### Crystals of space group Cmcm: mean nearest-neighbour distance, density and band gap

For 7 crystals of space group Cmcm I calculated mean nearest-neighbour distance, density and band gap with RPBE. The runs were done in SIESTA 5.4.2, and the results are in the table. The mean atomic mass is not a calculated result. It follows directly from the formula.

```
crystal  mean nearest-neighbour distance (Å)  mean atomic mass (u)  density (g/cm³)  band gap (eV)
MgSeO4                                 1.784                 27.88            3.447          2.221
CaSi                                   2.791                 34.08            2.318          0.000
CuSeO4                                 1.795                 34.42            4.334          0.000
ZnSeO4                                 1.793                 34.72            4.320          1.420
ScSi                                   2.621                 36.52            3.279          0.000
CdSeO4                                 1.831                 42.56            4.574          1.392
Mg2Cd                                  3.091                 53.67            4.040          0.000
```

Crystals with a larger mean nearest-neighbour distance tend to have a smaller band gap, though not without exceptions. The tendency breaks for CdSeO4 and CuSeO4. Although the mean nearest-neighbour distance of CdSeO4 (1.831 Å) is larger than that of CuSeO4 (1.795 Å), the band gap of CdSeO4 (1.392 eV) is larger than that of CuSeO4 (0.000 eV). The mean nearest-neighbour distance of MgSeO4 (1.784 Å) is close to that of CuSeO4 (1.795 Å). Their band gap values, 2.221 eV and 0.000 eV, are not. The mean nearest-neighbour distance of Mg2Cd is the largest in the set (3.091 Å), and that of MgSeO4 is the smallest (1.784 Å).

As a rule, band gaps calculated with RPBE come out smaller than measured.